### Computed values for crystals of space group Cmcm that contain sulfur: band gap and formation energy

Calculations with PBEsol in GPAW give the band gap and formation energy of the 8 crystals of space group Cmcm that contain sulfur listed in the table below. The mean atomic mass needs no calculation of this kind, since the formula determines it.

| crystal | mean atomic mass (u) | band gap (eV) | formation energy (eV/atom) |
|---|---|---|---|
| CuSO4 | 27 | 0.0 | -1.093 |
| KCuS2 | 42 | 0.7 | -0.559 |
| SrScCuS3 | 49 | 0.8 | -1.698 |
| SrCuSO | 50 | 0.0 | -1.384 |
| RbY2CuS4 | 57 | 0.9 | -1.731 |
| ScBiSO2 | 64 | 1.4 | -1.966 |
| WS3 | 70 | 0.0 | -0.056 |
| Y2TlCuS4 | 72 | 0.7 | -1.509 |

As a broad tendency, the crystals with the higher formation energy are those with the smaller band gap, but the tendency admits exceptions. Compare KCuS2 with SrCuSO. The formation energy is -0.559 eV/atom for KCuS2 and -1.384 eV/atom for SrCuSO, so that of KCuS2 is higher. Even so, the band gap of KCuS2, 0.7 eV, is larger than that of SrCuSO, 0.0 eV.